This page collects calculated volume per atom, Fermi velocity and formation energy for 10 crystals of two elements. The calculations were carried out in GPAW at the PBE level.

```
crystal             volume per atom (Å³)  mean Fermi velocity (×10⁵ m/s)  formation energy (eV/atom)
ScP2 (P6/mmm)                     16.767                            8.15                     −0.5176
LiPd (CsCl type)                  13.531                            7.57                     −0.4067
MnZn3 (Cu3Au type)                13.825                            4.97                     −0.0145
PdGe (zinc blende)                22.339                            8.84                     −0.0144
Mg2Bi (P-6m2)                     26.494                            8.54                     −0.0089
ZnGa2 (P4/mmm)                    18.271                           11.47                      0.0260
MnFe3 (Pmm2)                      10.400                            2.91                      0.0409
GeSb (rock salt)                  24.523                           13.99                      0.1394
CuW (P4/nmm)                      14.395                            4.06                      0.3428
Ge3C (R3m)                        17.899                            4.39                      0.5604
```

When the formation energy and the Fermi velocity are compared across the table, no consistent relation is found. For Ge3C, a formation energy of 0.5604 eV/atom is calculated, which is the highest in the table. The lowest formation energy is that of ScP2, −0.5176 eV/atom. It is known that PBE slightly overestimates volumes compared with measurement. The densities are therefore usually slightly too low.